Here are Debye temperature and heat capacity at 300 K for 12 crystals that contain indium. The calculations used PBEsol and were carried out in VASP.

| crystal | elastic Debye temperature (K) | isobaric heat capacity at 300 K (J/(K·mol of atoms)) |
|---|---|---|
| CuInS2 (I-42d) | 284.9 | 23 |
| GaIn3N4 (Cm) | 414.6 | 19 |
| In2AsP (P-4m2) | 259.0 | 23 |
| Li2InRh (F-43m) | 280.8 | 23 |
| HfInCu2 (Heusler) | 299.1 | 25 |
| AlIn2P3 (Imm2) | 344.7 | 22 |
| Ga2InP3 (I-4m2) | 373.9 | 22 |
| InHO2 (Pmn2_1) | 507.1 | 15 |
| AlGa2InAs4 (P-42m) | 310.2 | 23 |
| GaInN2 (Cm) | 469.1 | 19 |
| GaIn3As4 (P-4m2) | 252.3 | 24 |
| In3Sb2P (Imm2) | 218.8 | 24 |

The Debye temperature ranges from 218.8 K for In3Sb2P to 507.1 K for InHO2. Crystals with a higher heat capacity at 300 K mostly have a lower Debye temperature. Compare HfInCu2 with In2AsP. The heat capacity at 300 K of HfInCu2, 25 J/(K·mol of atoms), is higher than the 23 J/(K·mol of atoms) of In2AsP. The Debye temperature of HfInCu2, 299.1 K, is higher than the 259.0 K of In2AsP. This goes against the tendency. The mean Debye temperature is 273.8 K for the 3 crystals that contain arsenic. For the remaining crystals it is 354.8 K.